### Worked example: Fermi velocity and density of states near the Fermi level for crystals that contain zirconium

Below are 7 crystals that contain zirconium. Their Fermi velocity and density of states near the Fermi level were computed at the PBE+SOC level with FLEUR. Before these calculations, all structures had been relaxed with PBE. Note on the mass column: it comes from the formula alone, not from the calculations.

```
crystal  structure  mean Fermi velocity (×10⁵ m/s)  DOS within 0.2 eV of the Fermi level (states/eV per atom)  mean atomic mass (u)
ZrMoN2       P-3m1                            3.40                                                       0.33                    54
ZrC      rock salt                            5.41                                                       0.15                    52
ZrMoSi2       R-3m                            3.21                                                       0.66                    61
ZrVSi2        R-3m                            2.90                                                       0.84                    50
ZrN      rock salt                           10.06                                                       0.34                    53
ZrSi          Cmcm                            4.70                                                       0.27                    60
ZrTaSi2       R-3m                            4.13                                                       0.60                    82
```

A tendency appears when we sort by the Fermi velocity. As the Fermi velocity becomes higher, the density of states near the Fermi level mostly becomes lower. ZrN and ZrSi run against this tendency. Although ZrN has the higher Fermi velocity (10.06 ×10⁵ m/s, compared with 4.70 ×10⁵ m/s for ZrSi), its density of states near the Fermi level of 0.34 states/eV per atom is higher than the 0.27 states/eV per atom of ZrSi. The highest Fermi velocity in the table belongs to ZrN, at 10.06 ×10⁵ m/s. The lowest belongs to ZrVSi2, at 2.90 ×10⁵ m/s.